Computed with r2SCAN (unnamed code): electron mean free path at 300 K, density and mean nearest-neighbour distance for 9 crystals of space group F-43m. The mean atomic mass is not a computed result, it follows from the formula.

```
crystal   electron mean free path at 300 K (nm)  density (g/cm³)  mean nearest-neighbour distance (Å)  mean atomic mass (u)
TaW2Mo                                       21             16.5                                 2.76                   161
TiTaIrMo                                     23             13.7                                 2.73                   129
NbWMo2                                       15             12.0                                 2.76                   117
TiNbRuMo                                      6              9.0                                 2.72                    84
NbVMo2                                       11              9.0                                 2.72                    84
Cu4PdSn                                       5              9.7                                 2.57                    80
InCu4Pd                                      10              9.7                                 2.56                    79
HfTaAl4                                       9              7.9                                 2.73                    78
TiCu4Ru                                       2              8.9                                 2.50                    67
```

Where the mean atomic mass is higher, the electron mean free path at 300 K is mostly longer as well. TiNbRuMo breaks the pattern relative to InCu4Pd, with a higher mean atomic mass (84 u vs 79 u) but a shorter electron mean free path at 300 K (6 nm vs 10 nm). Split the table: the 3 crystals that contain tantalum average 18 nm in electron mean free path at 300 K, the others 8 nm. TiTaIrMo has the longest electron mean free path at 300 K (23 nm), TiCu4Ru the shortest (2 nm).